Maximum zone-centre phonon frequency without LO shift and elastic constant C12 in a set of crystals that contain phosphorus

For this part of the report we calculated the maximum zone-centre phonon frequency without LO shift and elastic constant C12 of 11 crystals that contain phosphorus using PBE in VASP, and the results are collected in the table.

```
crystal      structure  max. phonon at Γ, no LO shift (cm⁻¹)  C12 (GPa)
NaLaPI          P4/mmm                                   196       43.4
K2Pb2SbP          P3m1                                   225       12.3
In5AsP4            R3m                                   315       36.9
Ga5SbAs2P2         R3m                                   342       67.6
AlIn4As4P          R3m                                   343       34.7
ZrCoP2          P4/nmm                                   383       99.6
Ca3PF3           Pm-3m                                   390       18.1
Al5As4P            R3m                                   427       43.0
AlGa2In2P5         R3m                                   434       41.6
Al4AsP3          P-4m2                                   451       30.7
SrLi2MgP2O8        P-3                                  1051       60.7
```

Of all the crystals in the table, SrLi2MgP2O8 has the highest maximum zone-centre phonon frequency without LO shift (1051 cm⁻¹) and NaLaPI the lowest (196 cm⁻¹). The maximum zone-centre phonon frequency without LO shift and the elastic constant C12 do not seem to be connected in any clear way here. If we only looked at the maximum zone-centre phonon frequency without LO shift, ZrCoP2 and Ca3PF3 would seem alike (383 cm⁻¹ and 390 cm⁻¹), but the elastic constant C12 separates them clearly (99.6 GPa against 18.1 GPa).